# Log entry: band gaps of crystals that contain barium

Calculated values, vdW-DF-cx in SIESTA 5.4.2: band gaps for 6 crystals that contain barium, one row per crystal. Geometries: relaxed earlier with PBEsol, then kept fixed for these calculations. Mean atomic masses follow from the formulas alone. I should keep in mind that some of these crystals are only hypothetical. The calculations say nothing about whether they can be made.

| crystal | band gap (eV) | mean atomic mass (u) |
|---|---|---|
| BaPd2P2 (P4/mmm) | 0.0 | 82.4 |
| Ba2SnO4 (Pnma) | 3.0 | 65.3 |
| BaSrZr2O6 (Pmm2) | 3.2 | 50.3 |
| BaSrTi2O6 (P4/mmm) | 1.8 | 41.7 |
| BaNi2P2O8 (R-3) | 1.5 | 34.2 |
| BaLi4P2 (I4_1/amd) | 1.2 | 32.4 |

In these crystals the mean atomic mass and the band gap look unrelated. I split the table: the 3 crystals that contain phosphorus average 0.9 eV in band gap, the remaining ones 2.7 eV.